# Calculated volume per atom and band gap for crystals that contain tellurium

For 11 crystals that contain tellurium, the volume per atom and band gap were calculated with PBE+D3(BJ) in CP2K. The results are given below. Unlike the other columns, the mean atomic mass follows from the formula alone.

```
crystal,structure,volume per atom (Å³),band gap (eV),mean atomic mass (u)
KAlTe2,I4/mcm,31.06,1.6,80
Zn5Te2Se3,Imm2,25.06,0.8,82
Bi3Te2Se,P-3m1,32.50,0.0,160
MgZn3Te4,Amm2,29.54,1.3,91
Bi3SbTe6,Pm,33.92,0.2,151
GaTe,P-6m2,30.35,0.3,99
GaAgTe2,Pmn2_1,30.95,0.0,108
BiSb3Te6,Pm,32.40,0.0,134
AuTe2I,Pmma,30.82,0.0,145
Na2Te,antifluorite,31.01,2.2,58
Bi2TeI,R-3m,36.99,0.0,168
```

In general, a larger band gap goes with a lower mean atomic mass in this table. One exception is Bi3SbTe6 compared with GaAgTe2. Its band gap of 0.2 eV exceeds the 0.0 eV of GaAgTe2, while its mean atomic mass of 151 u is higher than the 108 u of GaAgTe2. Crystals that contain bismuth, 4 in total, average 0.1 eV in band gap, compared with 0.9 eV for the remaining ones.

PBE+D3(BJ) usually gives band gaps that are smaller than measured values.